The change in volume per atom, density of states near the Fermi level and distance to the site's neighbours given here for 14 silicon-doped crystals were obtained by calculation, with PBEsol as the method and VASP as the code.

<table>
<tr><th>crystal</th><th>crystal structure</th><th>defect</th><th>change in volume (%)</th><th>DOS within 0.4 eV of the Fermi level (states/eV per atom)</th><th>mean distance to neighbours (Å)</th></tr>
<tr><td>Lu6ZnSnC2</td><td>P4/mmm</td><td>Si-doped, cell of 30 atoms</td><td>4.71</td><td>0.423</td><td>2.56</td></tr>
<tr><td>AlBSbN</td><td>R3m</td><td>Si-doped, cell of 28 atoms</td><td>−0.18</td><td>0.187</td><td>1.88</td></tr>
<tr><td>Nb3Al</td><td>Pm-3n</td><td>Si-doped, cell of 32 atoms</td><td>−0.50</td><td>1.204</td><td>2.82</td></tr>
<tr><td>NbAl5</td><td>R-3c</td><td>Si-doped, cell of 36 atoms</td><td>−0.61</td><td>0.270</td><td>2.82</td></tr>
<tr><td>MnAl12</td><td>Im-3</td><td>Si-doped, cell of 26 atoms</td><td>−0.66</td><td>0.305</td><td>2.74</td></tr>
<tr><td>TiTaAl6</td><td>P4/mmm</td><td>Si-doped, cell of 32 atoms</td><td>−0.80</td><td>0.283</td><td>2.79</td></tr>
<tr><td>Ti4Al2CN</td><td>P-3m1</td><td>Si-doped, cell of 32 atoms</td><td>−1.05</td><td>0.419</td><td>2.89</td></tr>
<tr><td>Al2Mo3C</td><td>P4_132</td><td>Si-doped, cell of 24 atoms</td><td>4.76</td><td>0.629</td><td>2.40</td></tr>
<tr><td>Ni2Ge</td><td>P6_3/mmc</td><td>Si-doped, cell of 36 atoms</td><td>−0.56</td><td>0.555</td><td>2.47</td></tr>
<tr><td>Al4CuPt3</td><td>R3</td><td>Si-doped, cell of 32 atoms</td><td>−0.25</td><td>0.250</td><td>2.54</td></tr>
<tr><td>LiGa2Ir</td><td>Heusler</td><td>Si-doped, cell of 32 atoms</td><td>−0.41</td><td>0.404</td><td>2.54</td></tr>
<tr><td>Ti3AlC</td><td>Pm-3m</td><td>Si-doped, cell of 40 atoms</td><td>−0.55</td><td>0.664</td><td>2.88</td></tr>
<tr><td>SbTe2</td><td>CdI2 type</td><td>Si-doped, cell of 27 atoms</td><td>−1.99</td><td>0.615</td><td>2.83</td></tr>
<tr><td>Al2NiRu</td><td>Heusler</td><td>Si-doped, cell of 32 atoms</td><td>−0.41</td><td>0.399</td><td>2.48</td></tr>
</table>

The two properties tend to move in opposite directions: where the change in volume per atom is larger, the distance to the site's neighbours is usually smaller. Not every pair fits the tendency. The change in volume per atom of Si-doped Lu6ZnSnC2 (4.71 %) is larger than that of Si-doped Ni2Ge (−0.56 %), but the distance to the site's neighbours of Si-doped Lu6ZnSnC2, 2.56 Å, is larger than the 2.47 Å found for Si-doped Ni2Ge. Of the crystals in the table, Si-doped Ti4Al2CN has the largest distance to the site's neighbours, at 2.89 Å, and Si-doped AlBSbN the smallest distance to the site's neighbours, at 1.88 Å. If the crystals that contain titanium are taken separately, their 3 values of distance to the site's neighbours average 2.85 Å, whereas the others average 2.55 Å.